Using SevenNet-0 as implemented in SevenNet 0.13.0, the shear modulus, density and bulk modulus of 9 crystals of three elements were calculated. The results are shown below. The mean atomic mass is included for comparison. It follows from the formula and was not calculated.

| crystal | structure | shear modulus (GPa) | density (g/cm³) | bulk modulus (GPa) | mean atomic mass (u) |
|---|---|---|---|---|---|
| Rb2IBr | P4/mmm | 5.47 | 3.829 | 12.64 | 94.44 |
| CuRh2Mo2 | I4mm | 46.32 | 10.517 | 214.13 | 92.25 |
| EuAlGa3 | I4mm | 10.27 | 6.107 | 50.90 | 77.62 |
| Si3GeSn2 | P3m1 | 7.75 | 4.256 | 52.17 | 65.72 |
| Mg4TeSe3 | Cm | 15.32 | 3.344 | 40.66 | 57.72 |
| WGeO5 | Pmc2_1 | 24.75 | 5.348 | 33.60 | 48.07 |
| Al2CoCu | Pmc2_1 | 37.79 | 5.781 | 129.42 | 44.11 |
| MnAl4Cu | I422 | 21.15 | 4.132 | 83.79 | 37.74 |
| ZnBeS2 | R-3m | 36.76 | 3.990 | 81.92 | 34.63 |

Taken as a whole, the table shows a tendency for the bulk modulus to be higher in crystals whose shear modulus is higher. For WGeO5 (shear modulus 24.75 GPa, bulk modulus 33.60 GPa) and Si3GeSn2 (shear modulus 7.75 GPa, bulk modulus 52.17 GPa), the tendency fails: the higher shear modulus belongs to WGeO5, yet its bulk modulus is lower. Among the 3 crystals that contain copper, the shear modulus averages 35.09 GPa, while the others average 16.72 GPa.